# Computed formation energy and net spin moment per atom for crystals that contain cobalt

Using VASP at the PBE+U level, I obtained the formation energy and net spin moment per atom of 10 crystals that contain cobalt, as listed below. The column of mean atomic mass needs no calculation, since the formula determines it.

| crystal | structure | formation energy (eV/atom) | net moment per atom (μB) | mean atomic mass (u) |
|---|---|---|---|---|
| Sr2YCo3O8 | I4/mcm | -2.35 | 0.00 | 40.64 |
| Li2InCoF7 | Ima2 | -2.80 | 0.00 | 29.15 |
| Tl2CoP2O7 | P-42_1m | -2.17 | 0.00 | 53.47 |
| Cs2Co2Si2O7 | Pnn2 | -2.37 | 0.00 | 42.45 |
| V2CoPb2O8 | P2_1/m | -1.97 | 0.00 | 54.09 |
| Co2Ag14O9 | P-3 | -0.34 | 0.26 | 70.88 |
| K2CoSi2O6 | C222_1 | -2.65 | 0.27 | 26.30 |
| V4ZnCoO8 | I-4 | -2.30 | 0.36 | 32.58 |
| Rb2CoCuF6 | C2/m | -2.48 | 0.40 | 40.74 |
| Gd3Mn4Co7B4 | Cmmm | -0.27 | 0.44 | 63.74 |

No clear tendency links the formation energy to the net spin moment per atom among these crystals.